We report the lattice parameter c, band gap and density of 9 crystals of space group Pc that contain tellurium. Every value results from a calculation with r2SCAN in VASP.

```
crystal        c (Å)  band gap (eV)  density (g/cm³)
ZrWTe4        7.2685           0.00              7.7
InAgTeSe      7.6383           0.15              5.7
Ga2Cu2Te3S    7.1010           0.37              5.7
Pd2TeSeS2     8.2982           0.44              5.8
SnPbTeSe      7.4901           0.61              6.8
Cd2Pb2TeSe2S  7.4404           0.79              7.3
AlGaCu2Te4    7.3656           0.88              5.6
AlGaAg2Te4    7.5437           1.02              5.6
Li2AlGaTe4    7.4385           2.15              4.3
```

Across the table, the band gap gives no clear indication of the lattice parameter c. The 4 crystals that contain selenium have a mean lattice parameter c of 7.7168 Å, and the remaining ones a mean lattice parameter c of 7.3435 Å. Of all entries, Pd2TeSeS2 shows the largest lattice parameter c, at 8.2982 Å, while Ga2Cu2Te3S shows the smallest lattice parameter c, at 7.1010 Å.